**Substitution energy and change in volume per atom in point defects in crystals that contain germanium**

Calculations with PBEsol in the unnamed plane-wave code give the substitution energy and change in volume per atom of the 19 point defects in crystals that contain germanium shown in the table.

```
crystal,crystal structure,defect,substitution energy (eV),change in volume (%)
Ru4Si3Ge,R3,"B-doped, cell of 32 atoms",1.9,-1.127
MoSiGe,I4mm,"Ga-doped, cell of 27 atoms",0.5,0.636
GeO2,P3_121,"Li-doped, cell of 27 atoms",6.7,0.348
ZnGeSb2,I-42d,"Te-doped, cell of 32 atoms",0.1,0.951
ZnCu2GeTe4,I-4,"Cd-doped, cell of 32 atoms",0.2,1.347
Hf4Co7Ge6,Im-3m,"Ir-doped, cell of 34 atoms",-0.6,0.995
Pt2SiGe,Pm,"In-doped, cell of 32 atoms",0.0,0.994
CdGeP2,I-42d,"Zn-doped, cell of 32 atoms",1.1,-0.210
Ge3N4,I-43d,"C-doped, cell of 28 atoms",2.4,1.053
Cu2GeS3,Imm2,"P-doped, cell of 30 atoms",1.0,0.062
SiGeO4,C222_1,"P-doped, cell of 24 atoms",5.3,5.802
Si6Ge3Sn2C,P1,"As-doped, cell of 48 atoms",-0.2,0.051
GeTe,R3m,"Nb-doped, cell of 54 atoms",1.0,-0.746
Sc2Ge2O7,C2/m,"Ga-doped, cell of 33 atoms",2.1,0.491
Si2GeSnC2,I-4m2,"Bi-doped, cell of 30 atoms",2.2,2.358
GeSnSeS3,P1,"Br-doped, cell of 36 atoms",0.4,1.908
SiGe,R-3m,"Mg-doped, cell of 28 atoms",1.7,1.237
GeNi2O4,spinel,"Cl-doped, cell of 56 atoms",3.0,2.069
CdGeAs2,I-42d,"Sb-doped, cell of 40 atoms",1.0,1.884
```

The table shows no clear relation between change in volume per atom and substitution energy. Among these crystals the change in volume per atom is largest for P-doped SiGeO4 (5.802 %) and smallest for B-doped Ru4Si3Ge (−1.127 %). The mean change in volume per atom is 2.177 % for the 4 crystals that contain oxygen and 0.760 % for the remainder. Each defect is neutral, and its energy assumes that atoms are exchanged with the pure elements.